## Computed minimum optical phonon frequency and Debye temperature of crystals of space group P2_1/c

For 12 crystals of space group P2_1/c, the minimum optical phonon frequency and Debye temperature were calculated with SevenNet-l3i5 using SevenNet 0.13.0, and the results are collected in the table.

| crystal | min. optical phonon at Γ (cm⁻¹) | elastic Debye temperature (K) |
|---|---|---|
| Ca2TaBiO6 | −71.7 | 389.61 |
| LaYAl2O6 | −86.6 | 461.33 |
| LaLuAl2O6 | −89.6 | 426.42 |
| TaNbO4 | −128.4 | 447.73 |
| HfSe2O6 | 29.6 | 249.16 |
| CoAgSb4 | 34.8 | 169.49 |
| YScAl2O6 | −89.6 | 575.95 |
| NbAlO4 | −228.8 | 732.29 |
| CoAuSe4 | 27.2 | 183.96 |
| Ba2Sb2O5 | 44.3 | 238.54 |
| LuScAl2O6 | −99.5 | 516.49 |
| CoAgP4 | 41.9 | 327.74 |

Ba2Sb2O5 gave the highest minimum optical phonon frequency of all the crystals listed (44.3 cm⁻¹), and NbAlO4 gave the lowest minimum optical phonon frequency (−228.8 cm⁻¹). A higher Debye temperature tended to go with a lower minimum optical phonon frequency in this set. Comparing CoAgP4 with CoAuSe4 went against the tendency: the Debye temperature of CoAgP4 was higher (327.74 K against 183.96 K), yet its minimum optical phonon frequency was higher (41.9 cm⁻¹ against 27.2 cm⁻¹). The 5 crystals that contain aluminium had a mean minimum optical phonon frequency of −118.8 cm⁻¹, against −3.2 cm⁻¹ for the remaining crystals. A negative number in the phonon table denoted an imaginary frequency. We read each such case as a sign that the structure was unstable in this form.